**Computed transverse speed of sound, shear modulus and bulk modulus of crystals of space group C222**

Computed values of the transverse speed of sound, shear modulus and bulk modulus are given for 8 crystals of space group C222. We used PET-OMat-S within UPET.

```
crystal    transverse speed of sound (km/s)  shear modulus (GPa)  bulk modulus (GPa)
Ta2NbGe6                               3.04                92.21                 149
Hf3VSi8                                3.61                95.33                 142
Hf3TaSi8                               3.48                99.69                 146
ZrTa2Si6                               3.94               116.53                 161
Hf3NbSi8                               3.66                99.80                 143
ZrTiMo2O8                              2.92                40.75                 166
ZrTaV2Si8                              4.37               110.44                 160
Ta2NbSi6                               4.06               129.01                 178
```

ZrTaV2Si8 has the highest transverse speed of sound in the table, at 4.37 km/s. ZrTiMo2O8 has the lowest, at 2.92 km/s. A higher shear modulus usually goes with a higher transverse speed of sound in this set. Compare Hf3TaSi8 with Hf3VSi8. The shear modulus is higher for Hf3TaSi8 (99.69 GPa against 95.33 GPa). The transverse speed of sound is lower for Hf3TaSi8 (3.48 km/s against 3.61 km/s).